This table lists the volume per atom, band gap and formation energy of 8 crystals of space group C2. The values were calculated with LDA in SIESTA 5.4.2. LDA tends to give band gaps below the measured values.

```
crystal     volume per atom (Å³)  band gap (eV)  formation energy (eV/atom)
ZrHfTi4N6                  9.980          0.000                     -2.3831
V2MnCrO7                  11.305          0.000                     -2.5065
YScN2                     12.510          0.000                     -2.3969
Ti2CuW3                   14.883          0.000                      0.2050
TaNbP2                    15.251          0.000                     -1.0880
Ga2Cu2TeS3                19.937          0.790                     -0.5253
ZnCd2S3                   22.228          1.431                     -0.7565
ZnCd2Te3                  31.263          0.855                     -0.2646
```

The band gap and the volume per atom seem to rise together. There may be exceptions to this. One exception can be seen when ZnCd2S3 is compared with ZnCd2Te3. ZnCd2S3 has the larger band gap, 1.431 eV against 0.855 eV. But its volume per atom is smaller, 22.228 Å³ against 31.263 Å³. The table spans values of the volume per atom from 9.980 Å³ to 31.263 Å³. The top value is found for ZnCd2Te3. The bottom value is found for ZrHfTi4N6.